Gap between filled and empty levels and maximum atomic spin moment across point defects in crystals that contain tantalum

We calculated the gap between filled and empty levels and maximum atomic spin moment for 16 point defects in crystals that contain tantalum, using r2SCAN in VASP 6.6.1, and collected the results in the table that follows. The starting point is a set of structures relaxed with PBEsol, a different method from the one behind these results.

```
crystal    crystal structure                                      defect  gap between filled and empty levels (eV)  max. spin moment of an atom (μB)
LaYTa2O8                  C2  Ta vacancy (site 2 of 2), cell of 23 atoms                                     0.729                              0.38
TaInO4                  P2/c         In-on-Ta antisite, cell of 24 atoms                                     0.000                              0.46
LaTa3O9                 C2/m                   N-doped, cell of 26 atoms                                     0.815                              0.53
NaTaGeO5                C2/c                Ta vacancy, cell of 31 atoms                                     0.772                              0.99
TaAlO4                  Cmmm                   W-doped, cell of 24 atoms                                     0.657                              0.69
LiTaO3                   R3c                  Ru-doped, cell of 40 atoms                                     1.359                              2.00
Li2TaNbO6                 R3                  Hf-doped, cell of 40 atoms                                     0.000                              0.11
NaLiTa2O6                 R3                  Ti-doped, cell of 40 atoms                                     0.000                              0.14
Na2TaNbO6                 R3                  Zr-doped, cell of 40 atoms                                     0.032                              0.11
LuScTa2O8                 P2                  Ir-doped, cell of 24 atoms                                     0.181                              1.15
GdTaO4                  C2/c                   N-doped, cell of 24 atoms                                     1.231                              6.75
Ta2O5                   Pmmn                                      25% Hf                                     0.000                              0.29
Y2TaNbO8                  C2   Y vacancy (site 2 of 2), cell of 23 atoms                                     0.000                              0.56
Rb2KTaO8               I-42m                Rb vacancy, cell of 23 atoms                                     0.000                              0.11
RbTaO3                  C2/m                                     8.33% N                                     1.246                              0.54
Li3TaO4               Pmn2_1           Ta interstitial, cell of 33 atoms                                     0.575                              0.33
```

The gap between filled and empty levels and the maximum atomic spin moment go the same way on the whole, in that the larger the one, the larger the other, as a rule rather than without fail. Compare N-doped LaTa3O9 with Ir-doped LuScTa2O8. The gap between filled and empty levels is larger for N-doped LaTa3O9 (0.815 eV against 0.181 eV), but the maximum atomic spin moment of N-doped LaTa3O9 is smaller (0.53 μB against 1.15 μB).